### Calculated mean nearest-neighbour distance and work function for films with (0001) faces

10 films with (0001) faces. Columns: mean nearest-neighbour distance and work function. Values calculated with PBEsol, run in GPAW.

| crystal | crystal structure | film | mean nearest-neighbour distance (Å) | work function (eV) |
|---|---|---|---|---|
| Te(0001) | P3_121 | 7.9 Å | 2.9455 | 4.907 |
| Ni3Sn(0001) | P6_3/mmc | 8.4 Å | 2.5118 | 4.850 |
| Rh3Si2(0001) | P-3m1 | 20.2 Å | 2.3987 | 4.788 |
| Ag(0001) | – | 7 Å, Ag at the surface | 2.8521 | 4.566 |
| Ti(0001) | hcp | 4.6 Å | 2.6354 | 4.327 |
| ZnAlGa(0001) | R-3m | 20.6 Å | 2.5570 | 4.248 |
| TaSi2(0001) | P6_222 | 8.7 Å | 2.5775 | 4.247 |
| ScSn3(0001) | P6_3/mmc | 8.4 Å | 3.0593 | 3.923 |
| Sc3Al(0001) | P6_3/mmc | 5.0 Å | 2.9226 | 3.798 |
| CuS(0001) | P6_3/mmc | 13.5 Å | 2.1949 | 3.768 |

Mean nearest-neighbour distance and work function show no consistent trend here. Range of work function: from 3.768 eV for CuS(0001) to 4.907 eV for Te(0001).